**Calculated Debye temperature, estimated Vickers hardness and band gap for a set of crystals that contain indium**

We report Debye temperature, estimated Vickers hardness and band gap of 8 crystals that contain indium, all computed with r2SCAN+rVV10 using the unnamed plane-wave code.

```
crystal            elastic Debye temperature (K)  estimated Vickers hardness (GPa)  band gap (eV)
In6SbAs2P3 (P31m)                          258.3                              4.39          0.306
In4As3P (Amm2)                             258.8                              4.51          0.323
In3As2P (Imm2)                             263.2                              4.58          0.413
In3As2P (P3m1)                             263.3                              4.58          0.374
GaInAs2 (R3m)                              287.1                              5.36          0.158
GaInAs2 (P-4m2)                            289.0                              5.44          0.351
GaInAs2 (Amm2)                             289.9                              5.48          0.393
Al2Ga3InN6 (P31m)                          644.6                             16.17          2.566
```

The Debye temperature is highest for Al2Ga3InN6, at 644.6 K, and lowest for In6SbAs2P3, at 258.3 K. Crystals with a higher estimated Vickers hardness mostly have a higher Debye temperature as well. Averaged over the 4 crystals that contain gallium, the Debye temperature is 377.6 K. The remaining crystals average 260.9 K.